**Crystals of three elements: Poisson's ratio, shear modulus, volume per atom and transverse speed of sound**

For 8 crystals of three elements, the Poisson's ratio, shear modulus, volume per atom and transverse speed of sound given below were obtained from r2SCAN calculations carried out in GPAW.

| crystal | structure | Poisson's ratio | shear modulus (GPa) | volume per atom (Å³) | transverse speed of sound (km/s) |
|---|---|---|---|---|---|
| NaAlGe | half-Heusler | 0.208 | 36.84 | 21.06 | 3.381 |
| Ga2SiSe | I-42d | 0.261 | 37.45 | 23.32 | 2.921 |
| Ga3SbAs2 | P3m1 | 0.242 | 40.36 | 24.81 | 2.744 |
| Lu3TlC | Pm-3m | 0.163 | 82.79 | 21.41 | 2.683 |
| Ga2TeSe2 | I4_1md | 0.212 | 18.75 | 29.06 | 1.965 |
| Pt2SeS | P4/mmm | 0.383 | 38.31 | 17.04 | 1.771 |
| Cd2TeSe | P3m1 | 0.352 | 14.47 | 31.79 | 1.608 |
| Cs2SnI6 | Fm-3m | 0.272 | 5.49 | 46.16 | 1.095 |

Shear modulus and volume per atom are negatively correlated in this set: crystals whose shear modulus is higher mostly have a smaller volume per atom. This does not apply to every pair. Ga3SbAs2 has a higher shear modulus than NaAlGe (40.36 GPa and 36.84 GPa) and nevertheless a larger volume per atom (24.81 Å³ and 21.06 Å³). The volume per atom ranges from 17.04 Å³ for Pt2SeS to 46.16 Å³ for Cs2SnI6.